**Density of states near the Fermi level, mean nearest-neighbour distance and work function for a set of films that contain niobium**

Each row gives one of 12 films that contain niobium. The columns hold the density of states near the Fermi level, mean nearest-neighbour distance and work function, as calculated with PBEsol in VASP 6.6.1.

| crystal | crystal structure | film | DOS within 0.2 eV of the Fermi level (states/eV per atom) | mean nearest-neighbour distance (Å) | work function (eV) |
|---|---|---|---|---|---|
| NbWSi4(001) | I4_1/amd | 8.0 Å | 0.44 | 2.53 | 4.341 |
| Nb3V2W3Si6Ge4(100) | – | 12 Å, V at the surface | 0.66 | 2.62 | 4.077 |
| Ti2Nb3CN4(010) | Immm | 8.6 Å | 0.38 | 2.10 | 3.142 |
| Y2Nb2AuPd(110) | – | 9 Å, Au at the surface | 1.26 | 2.73 | 3.445 |
| NbN(10-10) | NiAs type | 7.5 Å | 0.46 | 2.15 | 4.186 |
| Nb2WMo2(100) | C2/m | 6.5 Å | 1.01 | 2.63 | 3.603 |
| Nb2Cr2CN(110) | P4mm | 6.4 Å | 0.65 | 2.01 | 4.119 |
| NbSi2(0001) | P6_222 | 6.6 Å | 0.89 | 2.58 | 4.138 |
| Nb3MoCN2(100) | I4mm | 4.4 Å | 0.55 | 2.10 | 3.615 |
| TaNb3N4(11-20) | P-6m2 | 7.4 Å | 0.49 | 2.09 | 4.058 |
| NbAlCo2(110) | P4/mmm | 7.8 Å | 1.07 | 2.47 | 4.523 |
| NbSiC2(11-20) | R3m | 8.0 Å | 0.29 | 1.90 | 4.030 |

A larger mean nearest-neighbour distance usually goes with a higher density of states near the Fermi level here. This is a tendency, not a strict rule. NbWSi4(001) has a larger mean nearest-neighbour distance than Nb2Cr2CN(110), at 2.53 Å against 2.01 Å. Yet its density of states near the Fermi level is lower, at 0.44 states/eV per atom against 0.65 states/eV per atom. One more exception comes from Nb3V2W3Si6Ge4(100) and NbAlCo2(110). Although the mean nearest-neighbour distance of Nb3V2W3Si6Ge4(100) is larger at 2.62 Å, compared with 2.47 Å for NbAlCo2(110), the density of states near the Fermi level of Nb3V2W3Si6Ge4(100) is lower at 0.66 states/eV per atom, compared with 1.07 states/eV per atom for NbAlCo2(110).